# On the mean nearest-neighbour distance and density of crystals of three elements

This section turns to 7 crystals of three elements, whose mean nearest-neighbour distance and density were computed with r2SCAN as implemented in VASP and are listed in the table that follows. Unlike the other columns, the mean atomic mass is not calculated but simply follows from the formula of each crystal.

| crystal | mean nearest-neighbour distance (Å) | density (g/cm³) | mean atomic mass (u) |
|---|---|---|---|
| MgHgSb (half-Heusler) | 2.966 | 7.163 | 115.55 |
| HfNi4Sn (F-43m) | 2.550 | 11.059 | 88.66 |
| ZrAgSi2 (P4/nmm) | 2.704 | 6.232 | 63.82 |
| Nb6B3C (Amm2) | 2.197 | 8.031 | 60.19 |
| Ti3Nb2N5 (Immm) | 2.124 | 6.618 | 39.94 |
| Nb2O2F3 (C2/c) | 2.010 | 5.067 | 39.26 |
| NbSiC2 (P-4m2) | 1.967 | 4.867 | 36.25 |

Of all the crystals listed, MgHgSb shows the largest mean nearest-neighbour distance (2.966 Å), while the smallest mean nearest-neighbour distance belongs to NbSiC2 (1.967 Å). There is a general tendency for the mean atomic mass to increase along with the mean nearest-neighbour distance: a larger mean nearest-neighbour distance usually goes together with a higher mean atomic mass. An exception can be seen in ZrAgSi2 compared with HfNi4Sn, since ZrAgSi2 has a larger mean nearest-neighbour distance (2.704 Å as opposed to 2.550 Å) but a lower mean atomic mass (63.82 u as opposed to 88.66 u).